The table below lists the densities of states near the Fermi level of 21 crystals that contain phosphorus, as calculated with LAK in VASP 6.6.1. Prior to these calculations, the crystal structures had been relaxed with r2SCAN. The mean atomic mass is included for reference. It is obtained from the formula and does not depend on the calculations.

```
crystal	structure	DOS within 0.2 eV of the Fermi level (states/eV per atom)	mean atomic mass (u)
Mg3Ag2P2S	P4/mmm	0.328	47.8
Zn3P2	Pn-3m	0.049	51.6
BaHg2AsP	P4mm	0.090	128.9
TaVWP3	Cm	0.413	84.8
Al4PN3	R3m	0.078	22.6
TaWMoP3	Cm	0.479	92.3
CaPd2P2	I4/mmm	0.351	63.0
CoP	WC type	0.719	45.0
In2PTe	R-3m	0.203	97.1
BaFe2AsP	I4mm	0.557	71.0
GaInSbP3	P3m1	0.132	66.5
TaReWP3	Cm	0.364	107.3
Hg3P2	Pn-3m	0.328	132.7
TaNb3P4	C2/m	0.671	72.9
Ta2Nb3P5	Immm	0.610	79.5
KNi2Sb2P2	Immm	0.400	66.0
La2P	I4/mmm	1.126	102.9
TaNb2P3	Cm	0.156	76.6
In4As2PN	R3m	0.069	81.8
GaInP2	P4/mmm	0.306	61.6
CaZrPd4P4	C2/m	0.300	68.1
```

Of the crystals in the table, La2P has the highest density of states near the Fermi level, at 1.126 states/eV per atom, and Zn3P2 the lowest, at 0.049 states/eV per atom. Within this set of crystals, the mean atomic mass gives no reliable indication of the density of states near the Fermi level. Taking separately the 4 crystals that contain indium, one obtains a mean density of states near the Fermi level of 0.177 states/eV per atom. The other crystals give a mean of 0.413 states/eV per atom.